The surface energy and density of states near the Fermi level of 9 films with (001) faces that contain nitrogen were calculated with r2SCAN in GPAW 26.7.0, and the results are collected in the following table.

```
crystal       crystal structure    film  surface energy (J/m²)  DOS within 0.2 eV of the Fermi level (states/eV per atom)
Ti3CN2(001)              I4/mmm  19.1 Å                  1.279                                                        0.3
TiNbN2(001)            I4_1/amd  10.7 Å                  1.352                                                        0.4
Ti2N(001)                rutile   7.5 Å                  2.899                                                        1.0
InN(001)              rock salt  11.6 Å                  1.010                                                        0.1
Ti2NbN3(001)             I4/mmm  19.2 Å                  1.528                                                        0.4
HfN(001)              rock salt   9.0 Å                  1.709                                                        0.4
Ti2VN3(001)              I4/mmm   6.3 Å                  1.198                                                        0.5
ZrTi4N5(001)               Immm   7.6 Å                  2.905                                                        0.5
Ti4VN5(001)                Immm   7.4 Å                  3.040                                                        0.7
```

If we order the crystals by surface energy, the density of states near the Fermi level mostly increases along the list, so a higher surface energy tends to come with a higher density of states near the Fermi level. One exception is Ti2NbN3(001) compared with Ti2VN3(001). Its surface energy of 1.528 J/m² exceeds the 1.198 J/m² of Ti2VN3(001), while its density of states near the Fermi level of 0.4 states/eV per atom is lower than the 0.5 states/eV per atom of Ti2VN3(001). Compare Ti2N(001) and ZrTi4N5(001). Their surface energy is almost equal (2.899 J/m² and 2.905 J/m²), while the density of states near the Fermi level is 1.0 states/eV per atom for the first and 0.5 states/eV per atom for the second.